Listed below are 16 crystals of four elements with their elastic constant C13, Young's modulus, elastic constant C44 and band gap. The values were calculated in VASP 6.6.1 at the PBEsol level.

```
crystal     structure  C13 (GPa)  Young's modulus (GPa)  C44 (GPa)  band gap (eV)
YTaGe2O8        I-4m2     130.94                    222       79.1          3.651
Ba2TiTaO6      P4/mmm      99.89                    275      104.0          0.000
BaNaTa2O6      P4/mmm      88.30                    279       82.9          0.000
MgZnCd2O4         R3m      87.15                     73       19.8          0.254
GaCu2BS4        I-42m      84.77                    122       61.7          0.700
Rb2TaNbO6      P4/mmm      84.21                    314      107.5          1.504
CaCdC2O6          R-3      68.08                     89       35.3          3.542
SrCuPdGe2       I-4m2      66.83                     95       36.2          0.000
BaLi2Ta2O7     I4/mmm      64.72                    199       82.0          2.150
LiSnBO4           I-4      61.75                    104       47.2          2.795
ScCu2IN2        P-6m2      60.22                    117       30.7          0.000
Be4CdSe3S2      I-4m2      58.39                    105       46.0          1.967
TaNbV2O10          P4      32.26                    119       39.7          1.683
BaGaGeH          P3m1      27.16                     93       43.6          0.182
CaLi4Se2I2     P4/mmm      18.10                     29       10.3          2.315
BaNa4S2Cl2     P4/mmm      15.20                     20        4.2          2.224
```

Where the elastic constant C44 was higher, the Young's modulus was usually higher too. BaGaGeH and ScCu2IN2 went against this. With an elastic constant C44 of 43.6 GPa, BaGaGeH exceeded ScCu2IN2, at 30.7 GPa, yet the Young's modulus of BaGaGeH was 93 GPa and thus lower than the 117 GPa of ScCu2IN2.